**Table of crystals that contain iridium: mean nearest-neighbour distances**

Below, the mean nearest-neighbour distances of 7 crystals that contain iridium are shown. These values were obtained from CHGNet 0.3.0 calculations in the chgnet package. The column of mean atomic mass comes from the formula, not from the calculations.

| crystal | mean nearest-neighbour distance (Å) | mean atomic mass (u) |
|---|---|---|
| TiIrO4 (Cmmm) | 1.9958 | 50.7 |
| FeNi2Ir (Pmm2) | 2.5216 | 91.4 |
| Co2NiIr (Pmmm) | 2.4915 | 92.2 |
| YIr2Si2 (I4/mmm) | 2.5560 | 105.9 |
| La2In8Ir (P4/mmm) | 3.0835 | 126.2 |
| AgIr (Cmmm) | 2.7075 | 150.0 |
| PtIr (WC type) | 2.7569 | 193.7 |

Of all entries, the mean nearest-neighbour distance of La2In8Ir is largest (3.0835 Å). That of TiIrO4 is smallest (1.9958 Å). On the whole, the mean nearest-neighbour distance is larger in crystals whose mean atomic mass is higher. The trend is not without exceptions. One exception is Co2NiIr compared with FeNi2Ir: Co2NiIr has the higher mean atomic mass of the two (92.2 u against 91.4 u), yet its mean nearest-neighbour distance is smaller (2.4915 Å against 2.5216 Å).